## Computed values for crystals that contain selenium: degree of spin polarisation near the Fermi level and density of states near the Fermi level

This table gives 10 crystals that contain selenium and their degree of spin polarisation near the Fermi level and density of states near the Fermi level. All values come from PBE calculations run in VASP. Before the calculations, all structures were relaxed with PBEsol.

| crystal | degree of spin polarisation (%) | DOS within 0.2 eV of the Fermi level (states/eV per atom) |
|---|---|---|
| V3P2Se3 (P-62m) | 23 | 0.736 |
| Cr2GaCuSe6 (R3) | 55 | 0.339 |
| ZrVSe4 (P4/mmm) | 50 | 0.391 |
| Fe3Ni3Se4 (Cm) | 44 | 0.910 |
| ScCr2CuSe6 (R3) | 46 | 0.436 |
| Cr2InCuSe6 (R3) | 55 | 0.399 |
| CrNiSe2 (P-3m1) | 53 | 0.590 |
| VWSe4 (Cmmm) | 12 | 0.774 |
| Fe3Cu3Se4 (Cm) | 30 | 0.665 |
| V3As2Se3 (P-62m) | 44 | 0.671 |

Among these crystals, the density of states near the Fermi level is highest for Fe3Ni3Se4 and lowest for Cr2GaCuSe6. The values are 0.910 states/eV per atom and 0.339 states/eV per atom. Most crystals with a higher density of states near the Fermi level show a lower degree of spin polarisation near the Fermi level. Compare Fe3Ni3Se4 and V3P2Se3. The density of states near the Fermi level is 0.910 states/eV per atom for Fe3Ni3Se4 and 0.736 states/eV per atom for V3P2Se3. The degree of spin polarisation near the Fermi level is 44 % for Fe3Ni3Se4 and 23 % for V3P2Se3. So Fe3Ni3Se4 has the higher density of states near the Fermi level but the higher degree of spin polarisation near the Fermi level.